### Calculated maximum zone-centre phonon frequency without LO shift, minimum optical phonon frequency and c-axis lattice thermal conductivity at 300 K: crystals of space group P-6m2

Below are maximum zone-centre phonon frequency without LO shift, minimum optical phonon frequency and c-axis lattice thermal conductivity at 300 K for 6 crystals of space group P-6m2. The values were computed with PET-OMat-S+D3(BJ), using UPET.

| crystal | max. phonon at Γ, no LO shift (cm⁻¹) | min. optical phonon at Γ (cm⁻¹) | c-axis lattice thermal conductivity at 300 K (W/(m K)) |
|---|---|---|---|
| LaScO3 | 655 | 100.04 | 11 |
| LaLuO3 | 619 | 74.51 | 13 |
| CsZnP | 308 | 60.41 | 2 |
| CsZnAs | 228 | 58.77 | 1 |
| CsZnSb | 195 | 55.21 | 1 |
| AlSe | 455 | 22.45 | 1 |

The minimum optical phonon frequency of LaScO3, 100.04 cm⁻¹, is the highest in the table. That of AlSe, 22.45 cm⁻¹, is the lowest. The table shows a tendency toward a higher c-axis lattice thermal conductivity at 300 K in crystals with a higher minimum optical phonon frequency. The tendency does not hold for LaScO3 and LaLuO3. Although the minimum optical phonon frequency of LaScO3 (100.04 cm⁻¹) is higher than that of LaLuO3 (74.51 cm⁻¹), its c-axis lattice thermal conductivity at 300 K (11 W/(m K)) is lower than that of LaLuO3 (13 W/(m K)). Down one group, with the other element fixed, the minimum optical phonon frequency decreases step by step: CsZnP 60.41 cm⁻¹, CsZnAs 58.77 cm⁻¹, CsZnSb 55.21 cm⁻¹.